Below are calculated Drude plasma energy, minimum optical phonon frequency and basal-plane product of resistivity and mean free path for 9 crystals that contain silicon. The values come from PBEsol calculations run in VASP 6.6.1.

| crystal | structure | Drude plasma energy (eV) | min. optical phonon at Γ (cm⁻¹) | basal-plane product of resistivity and mean free path (×10⁻¹⁶ Ω m²) |
|---|---|---|---|---|
| VWSi4 | P4/mmm | 3.54 | 194.21 | 15.73 |
| HfTiSiC | R3m | 4.67 | 166.51 | 12.13 |
| WMoSiGe | P3m1 | 3.59 | 162.28 | 21.83 |
| W2Si3Ge | P4mm | 2.77 | 131.66 | 50.21 |
| LaRu2Si2 | I4/mmm | 4.33 | 124.19 | 23.34 |
| ZrSi2N3 | P-3m1 | 5.92 | 118.77 | 7.11 |
| Co2RuSi3 | P4/mmm | 4.70 | 118.44 | 7.89 |
| YPd2Si2 | I4/mmm | 5.42 | 110.41 | 14.52 |
| LiLaSi3 | I4mm | 5.74 | −67.34 | 9.05 |

In the table, LiLaSi3 has the lowest minimum optical phonon frequency, −67.34 cm⁻¹, and VWSi4 the highest, 194.21 cm⁻¹. Across the table, the minimum optical phonon frequency largely falls as the Drude plasma energy rises. Compare HfTiSiC and W2Si3Ge: Drude plasma energy 4.67 eV and 2.77 eV, minimum optical phonon frequency 166.51 cm⁻¹ and 131.66 cm⁻¹. Despite the higher Drude plasma energy, HfTiSiC has the higher minimum optical phonon frequency. A further exception: ZrSi2N3 has the higher Drude plasma energy (5.92 eV against 5.42 eV for YPd2Si2), yet its minimum optical phonon frequency is higher (118.77 cm⁻¹ against 110.41 cm⁻¹). The mean minimum optical phonon frequency is 162.72 cm⁻¹ for the 3 crystals that contain tungsten and 95.16 cm⁻¹ for all others.

In the phonon table, a negative frequency stands for an imaginary one, which means that the structure is not stable in this form.